Films that contain boron and their surface energy, work function and density of states near the Fermi level

So far, 9 films that contain boron have been calculated with PBE in SIESTA, and their surface energy, work function and density of states near the Fermi level are listed in the table.

| crystal | crystal structure | film | surface energy (J/m²) | work function (eV) | DOS within 0.2 eV of the Fermi level (states/eV per atom) |
|---|---|---|---|---|---|
| YNi2B2C(100) | I4/mmm | 7.1 Å | 2.345 | 3.7 | 0.489 |
| LuNi2B2C(100) | I4/mmm | 5.2 Å | 2.471 | 3.9 | 0.572 |
| Nb2BP(11-20) | P6_3/mmc | 8.4 Å | 2.905 | 3.9 | 0.591 |
| W2B(101) | I4/mcm | 9.1 Å | 3.481 | 4.0 | 0.605 |
| TiBeB(11-20) | P-6m2 | 4.9 Å | 3.604 | 4.1 | 0.651 |
| Mo3B2(100) | P4/mbm | 6.0 Å | 3.222 | 4.1 | 0.501 |
| VFeB2(010) | Amm2 | 9.0 Å | 3.793 | 4.2 | 0.623 |
| ScBN2(100) | C2/m | 10.1 Å | 1.657 | 4.7 | 0.152 |
| VB2(11-20) | P6/mmm | 6.0 Å | 3.284 | 5.2 | 0.346 |

Among these crystals, VFeB2(010) has the highest surface energy (3.793 J/m²) and ScBN2(100) the lowest (1.657 J/m²). In general, the density of states near the Fermi level is higher where the surface energy is higher, with some exceptions. For VB2(11-20) and LuNi2B2C(100), things go the other way: VB2(11-20) leads in surface energy with 3.284 J/m² against 2.471 J/m², but its density of states near the Fermi level is lower, at 0.346 states/eV per atom compared with 0.572 states/eV per atom.